### Data brief: maximum atomic spin moment, density of states near the Fermi level and distance to the site's neighbours of point defects in crystals that contain germanium

Each row is one of 13 point defects in crystals that contain germanium. The columns give maximum atomic spin moment, density of states near the Fermi level and distance to the site's neighbours. Every value was calculated with PBEsol, using the unnamed code.

\begin{tabular}{lrrrrr}
\hline
crystal & crystal structure & defect & max. spin moment of an atom (μB) & DOS within 0.4 eV of the Fermi level (states/eV per atom) & mean distance to neighbours (Å) \\
\hline
Ni4Si3Ge & Pm & Mn-doped, cell of 32 atoms & 0.651 & 0.32 & 2.4810 \\
ScZrGa2Ge2 & Amm2 & Mn-doped, cell of 36 atoms & 2.840 & 0.44 & 2.8774 \\
MnPdGe & P-62m & Co-doped, cell of 27 atoms & 3.438 & 0.50 & 2.7563 \\
MnCoGe2 & P6/mmm & Ir-doped, cell of 36 atoms & 1.857 & 0.65 & 2.5459 \\
LaMn2Ge2 & I4/mmm & As-doped, cell of 25 atoms & 1.955 & 0.66 & 2.3873 \\
Fe6Ge2B & P-62m & Pb-doped, cell of 27 atoms & 2.305 & 0.70 & 2.5932 \\
Ti6Ni16Ge7 & Fm-3m & Mn-doped, cell of 29 atoms & 3.498 & 0.73 & 2.9055 \\
Mn2IrGe & F-43m & 25\% Sb & 3.048 & 0.73 & 2.6237 \\
Fe3Ge2 & P-6m2 & 16.7\% Al & 2.241 & 0.76 & 2.5965 \\
Sr2Ni2SiGe & Pmm2 & 12.5\% Fe & 1.832 & 0.80 & 2.3336 \\
Fe2Co3Ge & P-3m1 & Cr-doped, cell of 36 atoms & 2.807 & 0.90 & 2.4880 \\
Mn2Ge & P6\_3/mmc & Ga-doped, cell of 36 atoms & 2.282 & 0.96 & 2.5765 \\
FeCo3Ni3Ge & P4mm & Mn-doped, cell of 32 atoms & 2.532 & 1.07 & 2.4623 \\
\hline
\end{tabular}

At the top of the maximum atomic spin moment range is Mn-doped Ti6Ni16Ge7, with 3.498 μB. At the bottom is Mn-doped Ni4Si3Ge, with 0.651 μB. The trend is positive. A larger distance to the site's neighbours usually comes with a larger maximum atomic spin moment. Not every pair fits. For Fe3Ge2 with 16.7% Al, the distance to the site's neighbours is 2.5965 Å, larger than the 2.4880 Å of Cr-doped Fe2Co3Ge. Its maximum atomic spin moment of 2.241 μB is smaller than the 2.807 μB of Cr-doped Fe2Co3Ge. One more case is Ir-doped MnCoGe2 against Mn-doped FeCo3Ni3Ge. For distance to the site's neighbours, Ir-doped MnCoGe2 has 2.5459 Å and Mn-doped FeCo3Ni3Ge has 2.4623 Å. For maximum atomic spin moment, Ir-doped MnCoGe2 has 1.857 μB and Mn-doped FeCo3Ni3Ge has 2.532 μB. Ir-doped MnCoGe2 thus combines the larger distance to the site's neighbours with the smaller maximum atomic spin moment. Mn-doped Ni4Si3Ge and Mn-doped FeCo3Ni3Ge match closely in distance to the site's neighbours (2.4810 Å, 2.4623 Å). They part clearly in maximum atomic spin moment (0.651 μB, 2.532 μB).